# Crystals that contain oxygen and their calculated band gaps

The band gaps given here for 10 crystals that contain oxygen were obtained by calculation, with PBE0 as the method and VASP as the code. The structures used here were relaxed beforehand with r2SCAN, a separate method from the one used for the properties. Unlike the other columns, the mean atomic mass comes from the formula of each crystal rather than from the calculations.

| crystal | structure | band gap (eV) | mean atomic mass (u) |
|---|---|---|---|
| Ba2ZrPbO6 | Fm-3m | 4.59 | 66.9 |
| ZrO2 | P2_1/c | 6.00 | 41.1 |
| V2O5 | Pmmn | 4.00 | 26.0 |
| Lu3GaO6 | R3 | 6.35 | 69.1 |
| HfTi2Pb3O9 | Cmmm | 4.00 | 69.3 |
| MoO3 | P6/mmm | 1.59 | 36.0 |
| Ca12SiSn3O4 | Im-3m | 1.00 | 46.5 |
| ZrTiPb2O6 | Fm-3m | 4.53 | 64.9 |
| GaCuW2O8 | C2/c | 2.46 | 52.4 |
| Na4SeSO8 | F222 | 6.67 | 23.6 |

The values for mean atomic mass and band gap appear unrelated in this table.

It should be kept in mind that these results do not show whether the crystals can all be made, as some are purely theoretical.